## Crystals of space group P6_3/mmc and their mean nearest-neighbour distance, formation energy and density

This table collects calculated mean nearest-neighbour distance, formation energy and density for 20 crystals of space group P6_3/mmc, obtained with r2SCAN as implemented in VASP 6.6.1.

| crystal | mean nearest-neighbour distance (Å) | formation energy (eV/atom) | density (g/cm³) |
|---|---|---|---|
| NaYO2 | 2.1663 | −2.8897 | 3.520 |
| V2AlN | 2.1750 | −0.9044 | 5.162 |
| CaMoN2 | 2.2034 | −1.1106 | 6.028 |
| InC | 2.2270 | 1.2858 | 6.476 |
| MoP2 | 2.4307 | 0.3493 | 5.793 |
| Mg2Cu3Si | 2.5605 | −0.2477 | 5.296 |
| BaTiS3 | 2.6188 | −1.9500 | 4.019 |
| AlRh3 | 2.6657 | −0.5030 | 10.171 |
| MgZn2 | 2.6911 | −0.1536 | 5.363 |
| MgZn3 | 2.7132 | −0.0575 | 5.889 |
| CuAg3 | 2.7900 | 0.0890 | 10.067 |
| LiAl3 | 2.8142 | −0.0735 | 2.287 |
| NaAgAs | 2.8180 | −0.2110 | 5.871 |
| Mg3Sc | 2.9366 | 0.2436 | 1.907 |
| ThSi | 2.9389 | −0.2962 | 6.383 |
| MgSc2 | 3.0370 | 0.0224 | 2.613 |
| Na2CdSn | 3.1062 | −0.2804 | 4.247 |
| Mg3Sn | 3.1161 | −0.1059 | 3.596 |
| Ac3Ge | 3.4379 | −0.2017 | 8.907 |
| Cs3AuTe | 3.7298 | −0.6161 | 3.778 |

Sorting the entries by formation energy gives no recognizable pattern in the mean nearest-neighbour distance. At 3.7298 Å, the mean nearest-neighbour distance of Cs3AuTe is the largest in the table, while NaYO2 has the smallest, 2.1663 Å.